**Point defects in crystals that contain indium, change in volume per atom and maximum gap near the Fermi level**

For 11 point defects in crystals that contain indium I computed the change in volume per atom and maximum gap near the Fermi level using PBEsol as implemented in VASP. The values are collected below.

\begin{tabular}{lrrrr}
\hline
crystal & crystal structure & defect & change in volume (\%) & max. gap near the Fermi level (eV) \\
\hline
GaInO3 & R32 & Si-doped, cell of 40 atoms & -0.178 & 1.5 \\
Al3InN4 & P3m1 & 4.17\% C & 0.330 & 1.0 \\
MgIn4CdO8 & F-43m & 6.25\% H & 0.923 & 1.9 \\
GaInAsP & Pmm2 & Si-doped, cell of 32 atoms & 0.331 & 0.3 \\
Y2ScInN4 & R3m & 6.25\% O & -0.367 & 0.8 \\
Ga2InP3 & Cm & 8.33\% Zn & -0.370 & 1.0 \\
Ga5InAs3P3 & Pm & Sn-doped, cell of 24 atoms & 3.072 & 0.2 \\
Ga2InAsP2 & Imm2 & Sn-doped, cell of 30 atoms & 1.486 & 0.2 \\
ScInN2 & R-3m & 25\% Zr, +1.2\% biaxial strain in the (0001) plane & 1.313 & 1.7 \\
LiInO2 & I4\_1/amd & Zn-doped, cell of 32 atoms & 1.405 & 1.5 \\
InAlSb2 & P-4m2 & 6.25\% Sn, −2.25\% biaxial strain in the (001) plane & 0.493 & 0.4 \\
\hline
\end{tabular}

The largest change in volume per atom here belongs to Sn-doped Ga5InAs3P3, at 3.072 %. At the other end is Ga2InP3 with 8.33% Zn, with -0.370 %. Knowing the change in volume per atom of a crystal in this table tells me little about its maximum gap near the Fermi level.